Computed band gaps for a set of crystals of space group P1

The table lists the band gaps of 6 crystals of space group P1, calculated with r2SCAN in VASP. Prior to these calculations, the structures were relaxed with PBE. The mean atomic mass column was determined from the composition alone and did not depend on the calculations.

```
crystal,mean atomic mass (u),band gap (eV)
CsSrI3,120.25,4.290
Te4Se5,100.58,0.788
CsSrBr3,92.05,4.849
CsSrCl3,65.38,5.664
CdSiGeSnO7,40.35,2.703
HfSi2GeN4O2,39.53,4.118
```

The mean atomic mass and the band gap did not show any consistent trend with respect to each other in this set. Averaged over the 3 crystals that contain strontium, the band gap was 4.934 eV, whereas the average over the rest was 2.536 eV.